Take 13 crystals that contain indium. Their volume per atom and band gap, as listed below, were obtained from revPBE+D3(BJ) calculations in CP2K 2026.2. Keep in mind that the mean atomic mass is not computed. It is fixed by the formula.

```
crystal               volume per atom (Å³)  mean atomic mass (u)  band gap (eV)
In2Se3 (P3m1)                        29.28                 93.31           0.00
In2Ge2O7 (Fd-3m)                     10.83                 44.26           1.12
GaInAs2 (P-4m2)                      25.34                 83.60           0.00
GaIn2BiSb2 (Cm)                      33.53                125.31           0.00
InS (C2/m)                           22.50                 73.44           0.57
InSb (Pmmn)                          27.32                118.29           0.00
GaInN2 (R3m)                         13.68                 53.14           0.20
In4SbAs2P (Cm)                       28.95                 95.23           0.00
K2InAgCl6 (Fm-3m)                    27.92                 51.36           0.94
In2PBr (Pmn2_1)                      26.80                 85.13           0.88
Al3In3As4N2 (P3m1)                   20.70                 62.76           0.00
GaIn3P4 (Amm2)                       23.99                 67.26           0.66
Rb2InAgBr3Cl3 (Fmm2)                 30.87                 73.97           0.52
```

3 of the crystals contain antimony. Their average band gap comes to 0.00 eV. The other crystals average 0.49 eV. Now compare the band gap with the mean atomic mass. Crystals whose band gap is larger mostly have a lower mean atomic mass. This is a tendency, not a strict rule. Compare In2PBr with Al3In3As4N2. The band gap is 0.88 eV for In2PBr and 0.00 eV for Al3In3As4N2. The mean atomic mass is 85.13 u for In2PBr and 62.76 u for Al3In3As4N2. So here the trend breaks, since the mean atomic mass of In2PBr is higher.

A word of caution. Some of these crystals exist only on paper. Calculations of this kind cannot tell whether they can be made.